Formation energy and lattice parameter a of crystals of space group P4/mmm

The table lists the formation energy and lattice parameter a of 7 crystals of space group P4/mmm, calculated with WC in Quantum ESPRESSO. The mean atomic mass comes from the formula alone, not from the calculations.

```
crystal,formation energy (eV/atom),a (Å),mean atomic mass (u)
AgPd2Sn,-0.35,3.98,109.86
RbLaTi2O6,-3.11,3.92,41.61
MgZnSe2,-0.82,3.79,61.91
ZrTiC2,-0.85,3.19,40.78
ZrNbN2,-1.55,3.16,53.04
SnPb,0.12,3.12,162.95
Nb4CN3,-1.05,3.11,53.21
```

The formation energy ranges from −3.11 eV/atom for RbLaTi2O6 to 0.12 eV/atom for SnPb. In most cases, a crystal whose mean atomic mass is higher also has a higher formation energy. An exception: ZrNbN2, with a higher mean atomic mass than ZrTiC2 (53.04 u against 40.78 u), has a formation energy of −1.55 eV/atom, which is lower than the −0.85 eV/atom of ZrTiC2.